## Crystals that contain sulfur and their calculated volume per atom, elastic constant C12 and band gap

Collected here are the volume per atom, elastic constant C12 and band gap of 8 crystals that contain sulfur. None of the values is taken from experiment, since each was obtained in an LDA calculation with SIESTA.

| crystal | volume per atom (Å³) | C12 (GPa) | band gap (eV) |
|---|---|---|---|
| RuS2 (Pa-3) | 14.42 | 74.5 | 0.43 |
| Na2Li2SeS (R3m) | 20.05 | 24.9 | 2.75 |
| AlSiPS (P3m1) | 20.54 | 30.3 | 0.63 |
| Li2S (antifluorite) | 14.77 | 20.1 | 3.23 |
| NbS2 (R3m) | 18.01 | 67.1 | 0.00 |
| GaS (R-3m) | 20.87 | 30.8 | 1.47 |
| HfS (WC type) | 16.28 | 116.2 | 0.00 |
| Zr2SeS3 (P3m1) | 21.72 | 30.0 | 0.26 |

- The elastic constant C12 spans a range from 20.1 GPa for Li2S up to 116.2 GPa for HfS.
- A general tendency emerges from the data, in that a lower elastic constant C12 is usually found in crystals with a larger band gap.
- Not all crystals follow the trend, as GaS and Zr2SeS3 show. The band gap is larger for GaS (1.47 eV versus 0.26 eV), but the elastic constant C12 of GaS, 30.8 GPa, is higher than that of Zr2SeS3, 30.0 GPa.